Formation energy, band gap on the k-point mesh and maximum atomic spin moment of crystals that contain rubidium

Using PBE+U in VASP, we calculated the formation energy, band gap on the k-point mesh and maximum atomic spin moment of 11 crystals that contain rubidium, and the results are listed below. Zero stands for any gap under 0.1 eV.

```
crystal                formation energy (eV/atom)  gap on the k-point mesh (eV)  max. spin moment of an atom (μB)
Rb3Mn2NiF9 (P6_3/mmc)                       -2.89                           4.2                              4.65
RbEu2Nb3O10 (P4/mmm)                        -3.14                           0.0                              6.68
RbGdCdSe3 (Cmcm)                            -1.58                           1.9                              6.87
RbK2Mn2O4 (Cmcm)                            -1.72                           0.1                              3.70
Rb2LiGdCl6 (Fm-3m)                          -2.48                           4.8                              6.85
Rb2KFe3O6 (P-1)                             -1.65                           1.8                              4.21
Rb3Cr2O2F7 (C2/c)                           -2.71                           1.1                              2.16
RbVSi3O9 (P-6c2)                            -2.91                           1.6                              0.00
Rb4MnPd3F12 (Cmmm)                          -2.35                           0.0                              4.61
Rb4VO4 (P-1)                                -1.96                           0.7                              0.96
Rb3V2O2F7 (C2/c)                            -3.01                           2.9                              1.06
```

The highest formation energy in the table belongs to RbGdCdSe3 (-1.58 eV/atom). The lowest formation energy belongs to RbEu2Nb3O10 (-3.14 eV/atom). For these crystals, formation energy and maximum atomic spin moment do not follow each other in any clear way.

Despite nearly matching formation energy (-2.89 eV/atom for Rb3Mn2NiF9, -2.91 eV/atom for RbVSi3O9), the two differ clearly in maximum atomic spin moment, with 4.65 μB and 0.00 μB. A mean formation energy of -2.74 eV/atom applies to the 4 crystals that contain fluorine, against -2.21 eV/atom for all other entries.